Results for crystals of four elements: density, Poisson's ratio and Young's modulus

The table lists the density, Poisson's ratio and Young's modulus of 6 crystals of four elements, calculated with vdW-DF3-opt1 in Quantum ESPRESSO.

```
crystal	structure	density (g/cm³)	Poisson's ratio	Young's modulus (GPa)
CaMg2AsP	P3m1	2.94	0.209	100
SrMg2AsP	P3m1	3.40	0.203	97
LaMgNO	P4/mmm	5.27	0.259	182
Ba2TiSnO6	Fm-3m	6.66	0.237	259
TiMnIrGe	F-43m	11.57	0.312	268
HfMnIrGe	F-43m	14.23	0.351	194
```

The calculated density was highest for HfMnIrGe (14.23 g/cm³) and lowest for CaMg2AsP (2.94 g/cm³). A higher density generally went together with a higher Poisson's ratio. Against this tendency, the Poisson's ratio of SrMg2AsP (0.203) was lower than that of CaMg2AsP (0.209), even though its density was higher (3.40 g/cm³ against 2.94 g/cm³).

The calculations did not settle whether every crystal listed can be made. Some are known only on paper.